## Table of minimum direct gap and effective electron mass for crystals of space group Cm

Below are 12 crystals of space group Cm. We calculated their minimum direct gap and effective electron mass with PW91, using SIESTA. Structure relaxation was a separate step. It used another method, PBE.

<table>
<tr><th>crystal</th><th>minimum direct gap (eV)</th><th>electron mass (mₑ)</th></tr>
<tr><td>ScGa3O6</td><td>2.4</td><td>0.293</td></tr>
<tr><td>AlGa4As5</td><td>0.5</td><td>0.028</td></tr>
<tr><td>Al3Ga2Sb3As2</td><td>0.4</td><td>0.046</td></tr>
<tr><td>Ga3InO6</td><td>1.6</td><td>0.198</td></tr>
<tr><td>Si3Sn2C5</td><td>1.7</td><td>0.300</td></tr>
<tr><td>Zn2Cd2HgS5</td><td>1.0</td><td>0.117</td></tr>
<tr><td>ZnSn2PbO6</td><td>2.0</td><td>0.432</td></tr>
<tr><td>AlInO3</td><td>1.5</td><td>0.249</td></tr>
<tr><td>MgZnO2</td><td>2.0</td><td>0.260</td></tr>
<tr><td>AlGa3O6</td><td>2.4</td><td>0.259</td></tr>
<tr><td>MgZnSn2O6</td><td>1.7</td><td>0.248</td></tr>
<tr><td>In2Cd3GeO8</td><td>0.4</td><td>0.121</td></tr>
</table>

Compare the minimum direct gap and effective electron mass columns. Mostly, where the minimum direct gap is larger, the effective electron mass is larger too. Not all crystals follow it. AlGa3O6 has a larger minimum direct gap than Si3Sn2C5, 2.4 eV versus 1.7 eV. Its effective electron mass, however, is smaller: 0.259 mₑ versus 0.300 mₑ.

Split the table into two groups. The 3 crystals that contain tin have a mean effective electron mass of 0.327 mₑ. The rest have a mean of 0.175 mₑ. AlGa4As5 has the smallest effective electron mass of all entries. ZnSn2PbO6 has the largest effective electron mass. Whether all of these crystals can be made is not clear from these calculations. Some of them exist only on paper.